This table covers 9 crystals that contain silicon. Their exciton binding energy, refractive index at 589 nm with excitons and energy of the first bright exciton were calculated with G0W0+BSE using VASP. Relaxed structures served as input, obtained beforehand with HSE06.

| crystal | structure | binding energy of the lowest direct exciton (eV) | refractive index at 589 nm, with excitons | first bright exciton (eV) |
|---|---|---|---|---|
| Li2SiF6 | P321 | 2.302 | 1.367 | 11.7 |
| SnSiO4 | F-43m | 1.818 | 1.440 | 6.0 |
| Ti3SiO8 | P3m1 | 1.254 | 1.691 | 5.5 |
| TiSi3O8 | P3m1 | 2.495 | 1.538 | 5.5 |
| SiPbO4 | F-43m | 1.298 | 1.575 | 3.6 |
| Zr2SiGeO8 | I-4m2 | 0.989 | 1.980 | 6.2 |
| TiSiO4 | F-43m | 2.557 | 1.538 | 5.7 |
| TiSiO4 | P6_3mc | 2.111 | 1.603 | 5.9 |
| SiC2N4 | Pn-3m | 2.061 | 1.646 | 5.2 |

In this set the refractive index at 589 nm with excitons is highest for Zr2SiGeO8 (1.980) and lowest for Li2SiF6 (1.367). Crystals with a higher refractive index at 589 nm with excitons tend to have a smaller exciton binding energy.

Compared with Li2SiF6, TiSiO4 (F-43m) has a higher refractive index at 589 nm with excitons, 1.538 against 1.367. Even so, its exciton binding energy of 2.557 eV is larger than that of Li2SiF6, 2.302 eV. A further exception is TiSiO4 (P6_3mc): its refractive index at 589 nm with excitons of 1.603 is higher than the 1.440 of SnSiO4, yet its exciton binding energy of 2.111 eV is larger than that of SnSiO4 (1.818 eV).